Electron affinity, mean nearest-neighbour distance and ionisation energy of single layers

Here you will find 12 single layers, each with its electron affinity, mean nearest-neighbour distance and ionisation energy. None of these values are measured. They come from PBE+D3 calculations run in SIESTA.

```
crystal	electron affinity (eV)	mean nearest-neighbour distance (Å)	ionisation energy (eV)
BiSbTe3	4.36	3.095	5.21
Bi2Te2Se	4.47	3.085	5.44
Bi2Sb2Te3Se3	4.57	2.943	5.36
BiBr3	4.29	2.917	7.24
InBr3	4.36	2.736	7.18
CaCdCl4	3.75	2.693	8.01
GaSe	3.75	2.482	5.71
BaSnF4	1.00	2.368	5.44
AlN	2.30	1.814	5.45
Al3BN4	2.35	1.634	5.49
AlBN2	1.65	1.549	5.58
BN	1.39	1.458	5.93
```

The mean nearest-neighbour distance ranges from 1.458 Å for BN to 3.095 Å for BiSbTe3. As a rule, the electron affinity is larger where the mean nearest-neighbour distance is larger. This is a tendency, not a strict law. Compare BiSbTe3 with Bi2Sb2Te3Se3. Although BiSbTe3 has the larger mean nearest-neighbour distance (3.095 Å, against 2.943 Å), its electron affinity of 4.36 eV is smaller than the 4.57 eV of Bi2Sb2Te3Se3.